The table below lists the volume per atom, longitudinal speed of sound and elastic constant C33 of 9 crystals of space group P31m, all calculated with PET-OMAD-S in UPET 0.3.1.

\begin{tabular}{lrrr}
\hline
crystal & volume per atom (Å³) & longitudinal speed of sound (km/s) & C33 (GPa) \\
\hline
TaWCN & 10.522 & 6.4 & 772.00 \\
TaNbCN & 10.957 & 6.6 & 664.13 \\
Ga6PN5 & 12.586 & 6.9 & 325.57 \\
HfTaN & 13.957 & 5.0 & 376.08 \\
GaIn5N6 & 14.763 & 5.6 & 242.67 \\
Al6P5N & 18.310 & 7.8 & 187.27 \\
Be5CdTe6 & 23.820 & 4.2 & 115.43 \\
AlGa2In3As6 & 25.489 & 4.3 & 121.06 \\
Ca6Bi3Br2Cl & 35.339 & 2.9 & 44.84 \\
\hline
\end{tabular}

At the top end of the volume per atom range sits Ca6Bi3Br2Cl with 35.339 Å³, and at the bottom end sits TaWCN with 10.522 Å³. On the whole, volume per atom and elastic constant C33 pull in opposite directions here: where the volume per atom is larger, the elastic constant C33 is usually lower. Counterexample: HfTaN, volume per atom 13.957 Å³, elastic constant C33 376.08 GPa, against Ga6PN5, volume per atom 12.586 Å³, elastic constant C33 325.57 GPa. The volume per atom is larger for HfTaN, the elastic constant C33 higher.